The data cover 14 films that contain silicon. For each one the table gives the density of states near the Fermi level, mean nearest-neighbour distance and work function. We calculated them with LDA, using VASP.

<table>
<tr><th>crystal</th><th>crystal structure</th><th>film</th><th>DOS within 0.2 eV of the Fermi level (states/eV per atom)</th><th>mean nearest-neighbour distance (Å)</th><th>work function (eV)</th></tr>
<tr><td>Hf2Ti3Si5(010)</td><td>–</td><td>10 Å, Hf at the surface</td><td>0.589</td><td>2.61</td><td>3.7</td></tr>
<tr><td>TiSi2(100)</td><td>–</td><td>7 Å, Ti at the surface</td><td>0.649</td><td>2.44</td><td>4.1</td></tr>
<tr><td>TiTaSi4(010)</td><td>P2_1/m</td><td>7.1 Å</td><td>0.412</td><td>2.45</td><td>4.6</td></tr>
<tr><td>MoSiGe(001)</td><td>–</td><td>8 Å, Ge at the surface</td><td>0.572</td><td>2.59</td><td>4.7</td></tr>
<tr><td>NiSi2(111)</td><td>fluorite</td><td>6.2 Å</td><td>0.441</td><td>2.29</td><td>4.7</td></tr>
<tr><td>Ti2Si3Ge(010)</td><td>–</td><td>8 Å, Ge at the surface</td><td>0.575</td><td>2.49</td><td>4.8</td></tr>
<tr><td>PdSi(001)</td><td>Pnma</td><td>9.1 Å</td><td>0.473</td><td>2.40</td><td>4.9</td></tr>
<tr><td>NiSi(100)</td><td>–</td><td>10 Å, Si at the surface</td><td>0.422</td><td>2.25</td><td>5.0</td></tr>
<tr><td>PdPtSi2(100)</td><td>Pmn2_1</td><td>3.5 Å</td><td>0.650</td><td>2.40</td><td>5.0</td></tr>
<tr><td>Co2NiSi6(001)</td><td>Immm</td><td>5.6 Å</td><td>0.458</td><td>2.27</td><td>5.0</td></tr>
<tr><td>NiPtSi2(100)</td><td>Pmn2_1</td><td>7.0 Å</td><td>0.401</td><td>2.29</td><td>5.1</td></tr>
<tr><td>PtIrSi2(100)</td><td>–</td><td>7 Å, Ir at the surface</td><td>0.473</td><td>2.34</td><td>5.1</td></tr>
<tr><td>Co3NiSi2(010)</td><td>P2_1/m</td><td>3.7 Å</td><td>1.527</td><td>2.27</td><td>5.2</td></tr>
<tr><td>CoNiSi4(001)</td><td>C2/m</td><td>6.4 Å</td><td>0.410</td><td>2.27</td><td>5.2</td></tr>
</table>

The table shows a trend. Where the mean nearest-neighbour distance is larger, the work function is mostly smaller. One exception is PdPtSi2(100). It has a larger mean nearest-neighbour distance than NiSi2(111) (2.40 Å against 2.29 Å), but its work function is larger (5.0 eV against 4.7 eV).